### Results for crystals of space group R3m: band gap and formation energy

For 9 crystals of space group R3m, the table gives the band gap and formation energy. These are calculated values, obtained with RPBE+D3 in VASP.

```
crystal,band gap (eV),formation energy (eV/atom)
Si2GeC,0.000,0.373
InBSb2,0.000,0.407
GaInSb2,0.000,-0.134
InAuSb2,0.000,0.137
InAlSb2,0.370,-0.131
Ga2TeSe,0.405,-0.479
BiSbTe2Se,0.478,-0.222
In2O3,0.523,-1.439
Al2TeSe,1.157,-0.521
```

In general, crystals with a higher formation energy have a smaller band gap, although the relation is only approximate. One exception is InAlSb2, with a formation energy of −0.131 eV/atom and a band gap of 0.370 eV, compared with GaInSb2, with a formation energy of −0.134 eV/atom and a band gap of 0.000 eV. Its formation energy is higher, but its band gap is larger. The 5 crystals that contain antimony have a mean formation energy of 0.011 eV/atom, and the others one of −0.516 eV/atom.